### Calculated defect formation energy and maximum gap near the Fermi level of phosphorus vacancies

This table holds calculated defect formation energy and maximum gap near the Fermi level for 10 phosphorus vacancies. The method is PBE, the program VASP 6.6.1.

```
crystal  crystal structure                                                                                         defect  defect formation energy (eV)  max. gap near the Fermi level (eV)
Al2AsP               P-4m2                                                                    P vacancy, cell of 31 atoms                         4.311                                0.95
Si2P2O              Cmc2_1                                                                    P vacancy, cell of 29 atoms                         2.849                                0.82
Al3As2P               Imm2                                                                    P vacancy, cell of 29 atoms                         4.244                                0.77
AlBP2                   Pm                                                      P vacancy (site 4 of 6), cell of 23 atoms                         2.741                                0.75
Al4AsP3               Amm2                                                      P vacancy (site 1 of 2), cell of 31 atoms                         4.053                                0.70
BP                   I-4m2                           P vacancy, +1.6% biaxial strain in the (001) plane, cell of 31 atoms                         5.724                                0.66
GaInP2              Pmn2_1  P vacancy (next to 1 Ga and 3 In), −2.25% biaxial strain in the (001) plane, cell of 31 atoms                         2.087                                0.40
Ga4AsP3               Amm2                                                      P vacancy (site 1 of 2), cell of 31 atoms                         3.065                                0.40
Ga5InP6                 Cm                                                      P vacancy (site 5 of 6), cell of 23 atoms                         2.198                                0.38
B6P                   R-3m                                                                    P vacancy, cell of 27 atoms                         6.344                                0.37
```

Of all entries, the P vacancy in Al2AsP has the largest maximum gap near the Fermi level (0.95 eV) and the P vacancy in B6P the smallest (0.37 eV). Sorting by maximum gap near the Fermi level leaves the defect formation energy without any clear pattern. The mean maximum gap near the Fermi level is 0.39 eV among the 3 crystals that contain gallium and 0.72 eV among the rest.

Defect energies are for neutral defects, with atoms exchanged with the pure elements.